**Table of calculated band gap and electron affinity for films that contain gallium**

All values of band gap and electron affinity in the table refer to 10 films that contain gallium and were computed with GPAW at the HSE06@PBE level. Prior to these calculations, all structures were relaxed with LDA.

```json
[
  {"crystal": "RbGaF4(100)", "crystal structure": "I-4m2", "film": "11.1 Å", "band gap (eV)": 7.37, "electron affinity (eV)": 2.881},
  {"crystal": "GaInO3(0001)", "crystal structure": "R-3", "film": "14.0 Å", "band gap (eV)": 3.49, "electron affinity (eV)": 3.854},
  {"crystal": "GaAlN2(11-20)", "crystal structure": "P3m1", "film": "4.7 Å", "band gap (eV)": 2.88, "electron affinity (eV)": 3.366},
  {"crystal": "GaAlP2(100)", "crystal structure": "P-4m2", "film": "17.3 Å", "band gap (eV)": 1.79, "electron affinity (eV)": 4.163},
  {"crystal": "AlGaInAs3(11-20)", "crystal structure": "P3m1", "film": "8.1 Å", "band gap (eV)": 1.69, "electron affinity (eV)": 3.770},
  {"crystal": "GaInN2(11-20)", "crystal structure": "P3m1", "film": "5.0 Å", "band gap (eV)": 1.66, "electron affinity (eV)": 4.387},
  {"crystal": "Ga2InAs3(100)", "crystal structure": "Imm2", "film": "8.1 Å", "band gap (eV)": 1.63, "electron affinity (eV)": 3.635},
  {"crystal": "GaAlAs2(010)", "crystal structure": "Cm", "film": "6.0 Å", "band gap (eV)": 1.52, "electron affinity (eV)": 4.241},
  {"crystal": "Al2GaP3(11-20)", "crystal structure": "P3m1", "film": "5.8 Å", "band gap (eV)": 1.15, "electron affinity (eV)": 4.914},
  {"crystal": "AlGa2P3(11-20)", "crystal structure": "P3m1", "film": "5.7 Å", "band gap (eV)": 1.07, "electron affinity (eV)": 4.882}
]
```

In general, a larger band gap goes along with a smaller electron affinity in this set. Not all pairs follow the trend. For GaAlP2(100), the band gap is larger than for Ga2InAs3(100) (1.79 eV against 1.63 eV), while the electron affinity of GaAlP2(100) (4.163 eV) is larger than that of Ga2InAs3(100) (3.635 eV). A mean electron affinity of 4.653 eV is found for the 3 crystals that contain phosphorus, against 3.733 eV for the remaining crystals. Of all entries, Al2GaP3(11-20) shows the largest electron affinity, 4.914 eV, and RbGaF4(100) the smallest, 2.881 eV.